This table holds mean nearest-neighbour distance, surface energy and work function for 14 films with (100) faces that contain tin. The values come from PBE calculations run in GPAW 26.7.0.

| crystal | crystal structure | film | mean nearest-neighbour distance (Å) | surface energy (J/m²) | work function (eV) |
|---|---|---|---|---|---|
| Cu2AgSn(100) | P2_1/m | 10.0 Å | 2.65 | 0.683 | 4.3 |
| Si2GeSnC2(100) | I-4m2 | 7.0 Å | 2.02 | 1.171 | 4.5 |
| Cd2SnTe3(100) | I4/mmm | 6.6 Å | 3.01 | 0.380 | 4.6 |
| MnGeSn(100) | P4/nmm | 4.3 Å | 2.65 | 0.734 | 4.2 |
| Sn(100) | Imma | 5.8 Å | 3.03 | 0.305 | 4.0 |
| Sn3TeSe2(100) | Immm | 6.5 Å | 2.94 | 0.392 | 4.3 |
| Cu2AgAuSn2(100) | I4mm | 6.3 Å | 2.68 | 0.705 | 4.4 |
| GeSn(100) | Fmmm | 11.0 Å | 2.75 | 0.390 | 4.2 |
| Cu3Sn(100) | Pmmn | 6.5 Å | 2.65 | 0.881 | 4.6 |
| Ti2SiSn(100) | Pmn2_1 | 7.6 Å | 2.62 | 1.373 | 4.0 |
| ZrSnTe(100) | P4/nmm | 4.1 Å | 2.87 | 0.600 | 4.4 |
| TiSnAs2Te2(100) | Imm2 | 5.5 Å | 2.71 | 0.282 | 4.7 |
| Ge2Sn3(100) | P4/mbm | 12.0 Å | 2.92 | 0.321 | 4.1 |
| GaSn(100) | I-4m2 | 8.3 Å | 2.83 | 0.411 | 4.0 |

Crystals with a higher surface energy mostly have a smaller mean nearest-neighbour distance. An exception appears with Sn3TeSe2(100) (surface energy 0.392 J/m², mean nearest-neighbour distance 2.94 Å) and TiSnAs2Te2(100) (surface energy 0.282 J/m², mean nearest-neighbour distance 2.71 Å): the crystal with the higher surface energy, Sn3TeSe2(100), has the larger mean nearest-neighbour distance. The largest mean nearest-neighbour distance in the table belongs to Sn(100), at 3.03 Å. At the other end is Si2GeSnC2(100), with 2.02 Å.